# Elastic constant C12, Young's modulus and volume per atom of crystals that contain cobalt

For 14 crystals that contain cobalt, the elastic constant C12, Young's modulus and volume per atom were calculated with UPET 0.3.1 at the PET-OMat-S level and are given in the table. The mean atomic mass is not a result of the calculations. It follows directly from the chemical formula.

```
crystal               C12 (GPa)  Young's modulus (GPa)  volume per atom (Å³)  mean atomic mass (u)
CoO (rock salt)             115                    181                 9.865                  37.5
FeCo3Ni3Ru (P-4m2)          140                    225                11.358                  63.7
Co6MoSi6 (P6/mmm)           100                    336                11.678                  47.5
Al3Co2Ir (P4/mmm)           143                    275                12.348                  65.2
AlGaCo2Cu2Ru2 (P4mm)        160                    166                12.512                  68.0
TaCoNiSi2 (I-4m2)           166                    223                12.820                  70.9
Al2Co (P-3m1)               103                    134                13.650                  37.6
AlCo2Ge2 (P-3m1)             84                    171                13.688                  58.0
ZrCoRuSi2 (I-4m2)           131                    226                14.718                  61.5
Nb3Co2NiSi3 (P3m1)          104                    161                15.284                  59.9
Co3NiSn4 (R3)                83                    119                15.911                  88.8
Li4In2CoAg (R3m)             33                     55                16.317                  53.0
CoCuTeSe (R3m)               66                     56                17.762                  82.3
K3Co2Cl7 (I4/mmm)            16                     30                25.558                  40.3
```

The elastic constant C12 ranges from 16 GPa for K3Co2Cl7 to 166 GPa for TaCoNiSi2. The elastic constant C12 and the volume per atom tend to change in opposite directions: crystals with a higher elastic constant C12 mostly have a smaller volume per atom. The trend is broken by TaCoNiSi2 and CoO. With 166 GPa, TaCoNiSi2 has a higher elastic constant C12 than CoO with 115 GPa, but the volume per atom of TaCoNiSi2 (12.820 Å³) is larger than that of CoO (9.865 Å³). For the 3 crystals that contain ruthenium, the mean elastic constant C12 is 144 GPa. The rest have a mean of 92 GPa.